## Table of basal-plane Drude plasma energy, elastic constant C13 and c-axis product of resistivity and mean free path for crystals that contain hafnium

We consider 14 crystals that contain hafnium. Their basal-plane Drude plasma energy, elastic constant C13 and c-axis product of resistivity and mean free path were calculated with the unnamed plane-wave code at the PBEsol level and are listed below.

| crystal | structure | basal-plane Drude plasma energy (eV) | C13 (GPa) | c-axis product of resistivity and mean free path (×10⁻¹⁶ Ω m²) |
|---|---|---|---|---|
| HfMoCO | P3m1 | 3.0 | 142.6 | 87.34 |
| ZrHfTiN3 | I4mm | 8.0 | 114.7 | 16.64 |
| HfTaCu2 | P-6m2 | 4.6 | 105.3 | 10.32 |
| HfMoC | R3m | 3.8 | 157.4 | 12.07 |
| HfTi2C3 | P-3m1 | 3.5 | 144.2 | 21.70 |
| HfNiRuSi2 | I-4m2 | 4.0 | 142.3 | 8.70 |
| Hf2TaC3 | I4/mmm | 5.5 | 108.5 | 12.04 |
| Hf2TaC3 | P-3m1 | 5.2 | 152.8 | 13.27 |
| HfVWC3 | P3m1 | 4.7 | 226.2 | 13.51 |
| HfNbSi | P3m1 | 4.8 | 111.4 | 18.64 |
| HfTiSi | P4/nmm | 4.2 | 92.9 | 18.20 |
| HfMoN | P3m1 | 4.5 | 150.5 | 14.40 |
| HfNb2C3 | P-3m1 | 5.6 | 181.5 | 12.84 |
| HfPtRuSi2 | I-4m2 | 4.4 | 140.9 | 9.45 |

Of the crystals listed, HfVWC3 has the highest elastic constant C13, 226.2 GPa, and HfTiSi the lowest, 92.9 GPa. Sorting the crystals by elastic constant C13 gives no recognizable order in the basal-plane Drude plasma energy. A mean elastic constant C13 of 159.0 GPa is found for the 7 crystals that contain carbon, compared with 122.6 GPa for the rest.